# Table of density of states near the Fermi level, work function, mean nearest-neighbour distance and surface energy: films with (10-10) faces

This table covers 11 films with (10-10) faces. Their density of states near the Fermi level, work function, mean nearest-neighbour distance and surface energy come from PBEsol calculations run in the unnamed code.

```
crystal	crystal structure	film	DOS within 0.2 eV of the Fermi level (states/eV per atom)	work function (eV)	mean nearest-neighbour distance (Å)	surface energy (J/m²)
Os(10-10)	hcp	11.8 Å	0.9	5.241	2.64	3.86
Ni6Ge2P(10-10)	P-62m	5.3 Å	0.6	4.862	2.26	1.91
Ni2Cu7(10-10)	P-31m	15.0 Å	0.6	4.494	2.45	2.21
Al3CoNi2(10-10)	P-3m1	10.5 Å	0.6	4.476	2.40	2.26
MgGa3Ni4(10-10)	R-3m	5.9 Å	0.6	4.213	2.39	1.73
Ti2Ga(10-10)	P6_3/mmc	7.8 Å	1.6	3.929	2.57	2.35
HfN(10-10)	NiAs type	8.1 Å	0.3	3.795	2.20	2.39
HfCr2(10-10)	P6_3/mmc	8.6 Å	1.2	3.755	2.49	2.91
ZrS(10-10)	NiAs type	8.7 Å	0.9	3.723	2.54	1.43
Zr3C2N(10-10)	P6_322	9.7 Å	0.4	3.313	2.21	2.94
Zr2CN(10-10)	R-3m	3.8 Å	0.4	2.592	2.13	2.76
```

In most pairs, the crystal with the higher density of states near the Fermi level also has the larger mean nearest-neighbour distance. HfCr2(10-10) and Os(10-10) run against this tendency: HfCr2(10-10) has the higher density of states near the Fermi level (1.2 states/eV per atom against 0.9 states/eV per atom), yet its mean nearest-neighbour distance is smaller, 2.49 Å against 2.64 Å. The mean nearest-neighbour distance ranges from 2.13 Å for Zr2CN(10-10) to 2.64 Å for Os(10-10).